Densities of crystals that contain thallium

For 11 crystals that contain thallium, the densities given here were computed at the PBEsol level using VASP. The mean atomic mass requires no calculation beyond the chemical formula of each crystal.

\begin{tabular}{lrr}
\hline
crystal & mean atomic mass (u) & density (g/cm³) \\
\hline
K2InTlF6 (Fm-3m) & 51.1 & 4.26 \\
CaTlH3 (cubic perovskite) & 49.5 & 5.55 \\
SrTlF3 (cubic perovskite) & 69.8 & 5.61 \\
TlAgS2 (P-4m2) & 94.1 & 6.27 \\
TlCl (rock salt) & 119.9 & 6.27 \\
CsTl2H3 (Cmmm) & 90.8 & 6.65 \\
Ba2V3Tl5O12 (R-3m) & 74.6 & 7.63 \\
TlI (CsCl type) & 165.6 & 7.76 \\
Tl2PtS3 (C2) & 116.7 & 8.83 \\
TlF (rock salt) & 111.7 & 8.83 \\
ZrTl2 (P6/mmm) & 166.7 & 11.79 \\
\hline
\end{tabular}

The highest density in the table belongs to ZrTl2 (11.79 g/cm³), and the lowest to K2InTlF6 (4.26 g/cm³). Taken as a whole, the entries with a higher mean atomic mass also show a higher density in most cases. TlCl and Ba2V3Tl5O12 run counter to this tendency. TlCl has the higher mean atomic mass of the two, 119.9 u against 74.6 u, but a lower density, 6.27 g/cm³ against 7.63 g/cm³. The lower density of TlCl compared with Ba2V3Tl5O12, despite its heavier atoms, follows from the volume per atom: 31.74 Å³ for TlCl against 16.23 Å³ for Ba2V3Tl5O12. As density equals mean atomic mass over volume per atom, this fully explains the result. For TlI the mean atomic mass is 165.6 u and the density 7.76 g/cm³. For ZrTl2 the values are 166.7 u and 11.79 g/cm³, so only the density differs appreciably.